# Table of effective electron mass, volume per atom and band gap for crystals of two elements

Below are calculated values of effective electron mass, volume per atom and band gap for 7 crystals of two elements. All calculations used MS2 in VASP.

```
crystal          electron mass (mₑ)  volume per atom (Å³)  band gap (eV)
SnO2 (P6_222)                 0.354                  22.7           2.34
B6As (R-3m)                   0.335                   9.2           2.87
GeS2 (I-42d)                  0.772                  24.2           3.22
GeO2 (P6_222)                 0.370                  16.9           3.25
ZrO2 (fluorite)               0.826                  11.0           3.68
TiO2 (P6_222)                 1.251                  20.2           3.71
SiO2 (P6_222)                 0.520                  13.7           6.05
```

Of all entries, TiO2 has the largest effective electron mass (1.251 mₑ). The smallest belongs to B6As (0.335 mₑ). The band gap and the effective electron mass tend to rise together. Where the band gap is larger, the effective electron mass is mostly larger. Compare SiO2 and ZrO2. The band gap is 6.05 eV for SiO2 and 3.68 eV for ZrO2, and the effective electron mass is 0.520 mₑ for SiO2 and 0.826 mₑ for ZrO2. The crystal with the larger band gap thus has the smaller effective electron mass, against the tendency.